# Crystals of space group R-3m: calculated volume per atom, minimum direct gap and density

The volume per atom, minimum direct gap and density shown in the table for 14 crystals of space group R-3m are not measured but computed, using PBE+D3 as implemented in CP2K. The column for mean atomic mass stands apart from the rest, because it is determined by the formula rather than obtained from the calculations.

| crystal | volume per atom (Å³) | minimum direct gap (eV) | mean atomic mass (u) | density (g/cm³) |
|---|---|---|---|---|
| CsLaS2 | 32.7 | 2.6 | 84 | 4.26 |
| LaAgO2 | 19.7 | 3.3 | 70 | 5.89 |
| CsRbBr2 | 48.1 | 4.1 | 95 | 3.26 |
| BaGeF6 | 14.6 | 5.4 | 40 | 4.60 |
| KLuS2 | 24.4 | 3.1 | 70 | 4.72 |
| K4HgAs2 | 38.5 | 0.9 | 72 | 3.12 |
| CsRbCl2 | 41.9 | 4.7 | 72 | 2.86 |
| Al4C3 | 11.4 | 2.1 | 21 | 3.00 |
| CsRbF2 | 26.1 | 5.5 | 64 | 4.08 |
| NaLuS2 | 21.3 | 3.3 | 66 | 5.11 |
| NaBiS2 | 24.1 | 1.5 | 74 | 5.11 |
| SiC | 11.0 | 1.9 | 20 | 3.04 |
| BaSrI2F2 | 32.8 | 2.7 | 86 | 4.36 |
| BP | 11.6 | 2.5 | 21 | 2.99 |

CsRbBr2 stands out with a volume per atom of 48.1 Å³, the largest in the table, while the volume per atom of SiC, at 11.0 Å³, is the smallest. Crystals with a higher mean atomic mass tend to have a larger volume per atom as well, although this is a tendency rather than a strict rule. A counterexample is provided by CsLaS2, whose mean atomic mass of 84 u is higher than the 72 u of CsRbCl2, while its volume per atom (32.7 Å³) is nevertheless smaller than the 41.9 Å³ of CsRbCl2. Among the crystals in the table, 3 contain rubidium. Their mean volume per atom is 38.7 Å³, whereas the mean for the others is 22.0 Å³. Going down a group for one element while keeping the rest fixed, as in CsRbF2 26.1 Å³, CsRbCl2 41.9 Å³, CsRbBr2 48.1 Å³, the volume per atom increases steadily.